### Films with (010) faces that contain oxygen, mean nearest-neighbour distance and surface energy

Below are the mean nearest-neighbour distance and surface energy of 15 films with (010) faces that contain oxygen. All values were calculated with MACE-MPA-0, using MACE 0.3.16.

| crystal | crystal structure | film | mean nearest-neighbour distance (Å) | surface energy (J/m²) |
|---|---|---|---|---|
| HfSnO4(010) | P2_1/m | 6.9 Å | 2.000 | 0.962 |
| TiTa2NbO8(010) | Imm2 | 6.9 Å | 1.929 | 0.678 |
| TiRuO4(010) | Cmmm | 6.6 Å | 1.900 | 0.341 |
| ZrGeO4(010) | P2_1/m | 5.6 Å | 1.849 | 0.966 |
| Na2SO4(010) | Fddd | 4.9 Å | 1.743 | 0.331 |
| TeO2(010) | P2_12_12_1 | 5.1 Å | 1.871 | 0.348 |
| ZrTiPb2O6(010) | Amm2 | 12.0 Å | 2.042 | 0.640 |
| Cd2SnO4(010) | Pbam | 10.0 Å | 2.136 | 0.803 |
| RhIrO4(010) | Cmmm | 12.7 Å | 1.966 | 0.799 |
| TiNbO4(010) | Cmmm | 10.1 Å | 1.958 | 0.543 |
| MgZn2CdO4(010) | Amm2 | 7.8 Å | 1.945 | 2.013 |
| LaBO3(010) | P2_1/m | 7.7 Å | 1.575 | 1.131 |
| Mg3Zn2O5(010) | Immm | 6.4 Å | 2.128 | 0.754 |
| Ag2O3(010) | Fdd2 | 9.7 Å | 2.015 | 0.791 |
| ScAl2InO6(010) | P2_1/c | 10.3 Å | 1.858 | 0.778 |

The highest surface energy belongs to MgZn2CdO4(010) (2.013 J/m²), the lowest surface energy to Na2SO4(010) (0.331 J/m²). For these crystals, the surface energy gives no clear indication of the mean nearest-neighbour distance.